Using PBE in FLEUR MaX-R8.1, we calculated the effective hole mass and minimum direct gap of 11 crystals that contain bismuth, and the results are listed below. For the record, PBEsol was used to relax the crystal structures before these values were calculated. The column for mean atomic mass is taken from the formula of each crystal, not from the calculations.

| crystal | mean atomic mass (u) | hole mass (mₑ) | minimum direct gap (eV) |
|---|---|---|---|
| AlBiO3 (R3m) | 56.79 | 1.27 | 2.962 |
| ZrCoBi (half-Heusler) | 119.71 | 1.18 | 1.746 |
| LiBiO3 (C2/m) | 52.78 | 1.68 | 1.279 |
| AgBiS2 (R-3m) | 95.24 | 0.26 | 1.187 |
| Rb2KBiF6 (Fm-3m) | 53.30 | 1.97 | 4.843 |
| ScAl2BiO6 (P-3m1) | 40.39 | 1.29 | 2.516 |
| Li3Bi (Fm-3m) | 57.45 | 0.21 | 1.104 |
| CaMg2BiP (P3m1) | 65.73 | 0.21 | 0.674 |
| Mg3BiH3 (Pm-3m) | 40.70 | 0.56 | 1.485 |
| CaMg2BiAs (P3m1) | 74.52 | 0.18 | 0.605 |
| LiBiO2 (I4_1/amd) | 61.98 | 0.16 | 0.459 |

In most cases, the crystals with a larger effective hole mass also show a larger minimum direct gap. Exceptions exist. For LiBiO3, the effective hole mass is 1.68 mₑ and the minimum direct gap 1.279 eV, for AlBiO3 they are 1.27 mₑ and 2.962 eV, so the effective hole mass of LiBiO3 is larger while its minimum direct gap is smaller.

At the top end of the effective hole mass range sits Rb2KBiF6 with 1.97 mₑ, and at the bottom end sits LiBiO2 with 0.16 mₑ. A mean effective hole mass of 0.32 mₑ applies to the 3 crystals that contain magnesium, against 1.00 mₑ for all other entries.